**Films that contain selenium compared by ionisation energy, electron affinity and band gap**

For 11 films that contain selenium, the ionisation energy, electron affinity and band gap were calculated with HSE06+D3(BJ) in VASP, and the results are collected below. The geometries were taken from an earlier relaxation with PBEsol, a method different from the one used here.

```
crystal           crystal structure                     film  ionisation energy (eV)  electron affinity (eV)  band gap (eV)
Bi2SeO2(101)                 I4/mmm                    7.4 Å                    5.24                   2.720           2.52
CdHgTeSe(11-20)                 R3m                    8.9 Å                    5.75                   4.183           1.56
LiAsSe2(010)                     Cc                    5.4 Å                    5.81                   4.106           1.70
GaCuSe2(110)                  I-42d                    5.9 Å                    6.00                   4.535           1.46
ZnSe(10-10)                wurtzite                   10.3 Å                    6.25                   3.403           2.85
Zn5Se2S3(110)                     –  10 Å, Se at the surface                    6.32                   3.064           3.25
Cd2HgSeS2(11-20)               P3m1                    8.4 Å                    6.32                   4.179           2.14
ZnCd4Se2S3(100)                Imm2                    6.2 Å                    6.43                   3.683           2.75
Sn3Se2O4(001)                     –   8 Å, Se at the surface                    6.48                   5.101           1.38
Mg4TeSe3(010)                    Cm                    8.6 Å                    6.70                   3.146           3.55
MgZn3SeS3(010)                   Cm                    9.7 Å                    6.78                   3.044           3.73
```

The electron affinity ranges from 2.720 eV for Bi2SeO2(101) up to 5.101 eV for Sn3Se2O4(001). The electron affinity and the band gap largely run against each other: a larger electron affinity usually comes with a smaller band gap. Mg4TeSe3(010) and Bi2SeO2(101) provide a counterexample. The electron affinity of Mg4TeSe3(010) is larger (3.146 eV against 2.720 eV), but the band gap of Mg4TeSe3(010) is larger (3.55 eV against 2.52 eV). Among the crystals, 4 contain zinc. Their electron affinity averages 3.298 eV, while that of the others averages 3.996 eV.